**Computed elastic constant C11, mean nearest-neighbour distance, elastic constant C44 and elastic constant C13 of crystals that contain strontium**

The following values are calculated, not measured: elastic constant C11, mean nearest-neighbour distance, elastic constant C44 and elastic constant C13 for 9 crystals that contain strontium, obtained with PBEsol in VASP.

| crystal | structure | C11 (GPa) | mean nearest-neighbour distance (Å) | C44 (GPa) | C13 (GPa) |
|---|---|---|---|---|---|
| SrLi2Ga2 | I4/mmm | 81.93 | 2.690 | 13.58 | 19.1 |
| BaSrPCl | P4/mmm | 68.08 | 3.126 | 14.46 | 10.2 |
| SrCaPBr | P4/mmm | 67.95 | 2.927 | 20.05 | 10.8 |
| SrTe2 | I4/mcm | 60.92 | 2.998 | 21.82 | 20.6 |
| K2SrNb2O7 | I4/mmm | 281.75 | 2.139 | 33.29 | 44.6 |
| Sr2Cu2SeSF2 | P4mm | 138.86 | 2.427 | 39.69 | 52.3 |
| Sr2Mg3As2O2 | I4/mmm | 147.13 | 2.450 | 42.83 | 28.0 |
| SrCuP | P6_3/mmc | 163.99 | 2.617 | 44.75 | 43.1 |
| SrCrO2 | P4/mmm | 229.10 | 2.106 | 68.70 | 71.6 |

At the upper end of the mean nearest-neighbour distance values is BaSrPCl with 3.126 Å. At the lower end is SrCrO2 with 2.106 Å. As a rule, though not without exceptions, a larger mean nearest-neighbour distance goes together with a lower elastic constant C13 in this table. Compare SrTe2 with SrLi2Ga2. The mean nearest-neighbour distance is 2.998 Å for SrTe2 and 2.690 Å for SrLi2Ga2, so it is larger for SrTe2, yet the elastic constant C13 of SrTe2, 20.6 GPa, is higher than the 19.1 GPa of SrLi2Ga2. For K2SrNb2O7 the mean nearest-neighbour distance is 2.139 Å, and for SrCrO2 it is 2.106 Å, so the two are close. Their elastic constants C13, however, are 44.6 GPa and 71.6 GPa.